**Films with (11-20) faces: work function, surface energy and density of states near the Fermi level**

The table lists the work function, surface energy and density of states near the Fermi level of 6 films with (11-20) faces, calculated with PBEsol in GPAW with local orbitals.

| crystal | crystal structure | film | work function (eV) | surface energy (J/m²) | DOS within 0.2 eV of the Fermi level (states/eV per atom) |
|---|---|---|---|---|---|
| Si2Ge3C(11-20) | P3m1 | 7.4 Å | 4.6 | 1.0 | 0.239 |
| Si3GeC2(11-20) | P3m1 | 8.1 Å | 4.5 | 1.0 | 0.172 |
| AlGaBSb3(11-20) | P3m1 | 6.2 Å | 4.3 | 0.5 | 0.188 |
| AuSnBi(11-20) | P3m1 | 10.5 Å | 4.1 | 0.7 | 0.427 |
| NbVN2(11-20) | P-6m2 | 5.7 Å | 3.9 | 3.1 | 0.834 |
| AlInSbAs(11-20) | R3m | 7.8 Å | 3.9 | 0.5 | 0.259 |

- The density of states near the Fermi level ranges from 0.172 states/eV per atom for Si3GeC2(11-20) to 0.834 states/eV per atom for NbVN2(11-20).
- Where the density of states near the Fermi level is higher, the work function is usually smaller.
- Si2Ge3C(11-20) and Si3GeC2(11-20) run against this tendency: Si2Ge3C(11-20) has the higher density of states near the Fermi level (0.239 states/eV per atom against 0.172 states/eV per atom), yet its work function is larger (4.6 eV against 4.5 eV).